Here we have 11 crystals that contain tin, and the table gives their densities of states near the Fermi level as we calculate them with PBEsol in VASP. Before these calculations, we relax the crystal structures with a different method, LDA. The mean atomic mass in the table doesn't come from the calculations. We get it straight from the formula. We cannot tell from calculations of this kind whether each crystal here can actually be made, and some are known only on paper.

| crystal | structure | mean atomic mass (u) | DOS within 0.2 eV of the Fermi level (states/eV per atom) |
|---|---|---|---|
| Ti2GeSnC2 | P3m1 | 51.8 | 0.459 |
| AgAuSn8 | C222 | 125.5 | 0.448 |
| In2SiSnO6 | I4/m | 47.2 | 0.280 |
| Cu3Sn | P6_3/mmc | 77.3 | 0.248 |
| CuAuSn8 | C222 | 121.0 | 0.441 |
| Hf2GeSnC2 | P3m1 | 95.4 | 0.325 |
| CoAuSn8 | C222 | 120.6 | 0.374 |
| Ge3Sn | R3m | 84.1 | 0.058 |
| TiSnTeO2 | Pmm2 | 65.2 | 0.092 |
| Au5Sn | R32 | 183.9 | 0.266 |
| V2GeSnC2 | P3m1 | 52.9 | 0.887 |

If we scan the density of states near the Fermi level column, V2GeSnC2 comes out on top and Ge3Sn ends up at the bottom. If we plot density of states near the Fermi level against mean atomic mass for these crystals, we get no clear pattern. Group the 3 crystals that contain carbon together, and their mean density of states near the Fermi level comes to 0.557 states/eV per atom. The rest come to 0.276 states/eV per atom.